Calculated longitudinal speed of sound and density of crystals that contain tin

PET-MAD-S 1.6 calculations in UPET 0.3.1 gave the longitudinal speed of sound and density listed here for 8 crystals that contain tin. Such calculations cannot tell whether each of these crystals can be made. Some exist only on paper.

| crystal | structure | longitudinal speed of sound (km/s) | density (g/cm³) |
|---|---|---|---|
| GeSnPb2 | Pmm2 | 2.97 | 7.15 |
| Sn2Pb2SeS3 | P4/mmm | 3.73 | 6.47 |
| CdSn2Pb3S6 | Pm | 3.31 | 6.40 |
| Cd2SnF6 | Cmmm | 4.73 | 6.03 |
| Cd4GeSn3As8 | C2 | 3.96 | 5.56 |
| GeSn | zinc blende | 3.75 | 5.46 |
| Si7Ge3Sn3C | Cm | 5.69 | 4.26 |
| Mg6AlSn | P-6m2 | 5.02 | 2.83 |

The density is highest for GeSnPb2, at 7.15 g/cm³, and lowest for Mg6AlSn, at 2.83 g/cm³. Broadly, longitudinal speed of sound and density run opposite, so a higher longitudinal speed of sound usually means a lower density.

Cd2SnF6 goes against this: its longitudinal speed of sound is higher than that of GeSn (4.73 km/s against 3.75 km/s), yet its density is higher (6.03 g/cm³ against 5.46 g/cm³). The 3 crystals that contain lead have a mean density of 6.67 g/cm³, the others one of 4.83 g/cm³.